This section reports the band gap and ionisation energy of 6 films with (100) faces. The values were computed at the PBE level using VASP 6.6.1.

```
crystal,crystal structure,film,band gap (eV),ionisation energy (eV)
InHO2(100),Pmn2_1,6.7 Å,1.58,6.67
AlGaInAs3(100),Imm2,4.2 Å,1.41,5.17
HfO2(100),Pca2_1,13.2 Å,4.15,7.03
Sr4Sb2O(100),I4/mmm,10.0 Å,0.41,2.80
Li3AgBrCl3(100),I4mm,5.2 Å,3.24,6.36
SrCaH4(100),Pmn2_1,9.3 Å,3.19,4.35
```

The band gap ranges from 0.41 eV for Sr4Sb2O(100) to 4.15 eV for HfO2(100). A higher ionisation energy usually goes together with a larger band gap in this table. InHO2(100) and Li3AgBrCl3(100) run against this tendency. InHO2(100) has the higher ionisation energy (6.67 eV against 6.36 eV), yet its band gap is smaller (1.58 eV against 3.24 eV).